# Calculated volume per atom and formation energy for crystals of space group R-3m

Below are volume per atom and formation energy of 11 crystals of space group R-3m. They come from PBEsol calculations run in the unnamed code.

```
crystal   volume per atom (Å³)  formation energy (eV/atom)
Hf2Ti4C5                12.273                       −0.69
Ta8C5                   12.881                       −0.63
Zn2Sn3O5                13.127                       −0.97
Hf8C5                   14.916                       −0.82
Hf5Al2C3                15.501                       −0.80
Li5Zn2                  15.548                       −0.09
TiGe                    15.797                       −0.38
Ba3Nb2O8                16.983                       −2.96
V3Sb2                   17.311                       −0.18
NbIn                    20.317                        0.24
BaCaO2                  24.322                       −2.10
```

In these data, the formation energy does not follow the volume per atom in any clear way. The 4 crystals that contain carbon have a mean volume per atom of 13.893 Å³. The others average 17.629 Å³. The largest volume per atom belongs to BaCaO2. The smallest belongs to Hf2Ti4C5.